## Density and net spin moment per atom across crystals that contain copper

The table below lists 17 crystals that contain copper with their density and net spin moment per atom, all of them calculated with LDA in the unnamed code.

```json
[
  {"crystal": "Co4Ni3Cu", "structure": "Pmmm", "density (g/cm³)": 9.716, "net moment per atom (μB)": 1.03},
  {"crystal": "ScCuAsCl", "structure": "R3m", "density (g/cm³)": 4.293, "net moment per atom (μB)": 0.00},
  {"crystal": "MnCu6O8", "structure": "Fm-3m", "density (g/cm³)": 6.793, "net moment per atom (μB)": 0.15},
  {"crystal": "FeCu3Se2S2", "structure": "P-42m", "density (g/cm³)": 5.353, "net moment per atom (μB)": 0.38},
  {"crystal": "Cr2CuSe4", "structure": "spinel", "density (g/cm³)": 6.245, "net moment per atom (μB)": 0.73},
  {"crystal": "Ca2Cu3Cl2O4", "structure": "I4/mmm", "density (g/cm³)": 4.152, "net moment per atom (μB)": 0.04},
  {"crystal": "SrEuCuO4", "structure": "I4mm", "density (g/cm³)": 7.297, "net moment per atom (μB)": 0.87},
  {"crystal": "V2CuSe4", "structure": "spinel", "density (g/cm³)": 6.144, "net moment per atom (μB)": 0.41},
  {"crystal": "FeCu3Se4", "structure": "P-43m", "density (g/cm³)": 6.120, "net moment per atom (μB)": 0.38},
  {"crystal": "Mg14FeCuO16", "structure": "P4/mmm", "density (g/cm³)": 4.113, "net moment per atom (μB)": 0.14},
  {"crystal": "SrGdCuO4", "structure": "I4mm", "density (g/cm³)": 7.466, "net moment per atom (μB)": 1.00},
  {"crystal": "Fe2CuSe4", "structure": "spinel", "density (g/cm³)": 7.018, "net moment per atom (μB)": 0.15},
  {"crystal": "CoNiCu2", "structure": "P4mm", "density (g/cm³)": 9.729, "net moment per atom (μB)": 0.48},
  {"crystal": "Sr2Cu3Cl2O4", "structure": "I4/mmm", "density (g/cm³)": 4.713, "net moment per atom (μB)": 0.05},
  {"crystal": "Zn3CuO4", "structure": "C2/m", "density (g/cm³)": 7.128, "net moment per atom (μB)": 0.11},
  {"crystal": "Fe7CuC2", "structure": "P4/mmm", "density (g/cm³)": 7.993, "net moment per atom (μB)": 1.31},
  {"crystal": "PrMg2Cu9", "structure": "P6_3/mmc", "density (g/cm³)": 7.722, "net moment per atom (μB)": 0.19}
]
```

Of all the crystals here, the net spin moment per atom is largest for Fe7CuC2 (1.31 μB) and smallest for ScCuAsCl (0.00 μB). The density and the net spin moment per atom go the same way on the whole, in that the higher the one, the larger the other, as a rule rather than without fail.

Compare Zn3CuO4 with FeCu3Se2S2. The density is higher for Zn3CuO4 (7.128 g/cm³ against 5.353 g/cm³), but the net spin moment per atom of Zn3CuO4 is smaller (0.11 μB against 0.38 μB). Of the crystals here, 3 contain chlorine. Their mean net spin moment per atom is 0.03 μB, against 0.52 μB for the others. Co4Ni3Cu and CoNiCu2 have nearly the same density, 9.716 g/cm³ and 9.729 g/cm³, yet their net spin moments per atom are clearly apart, at 1.03 μB and 0.48 μB.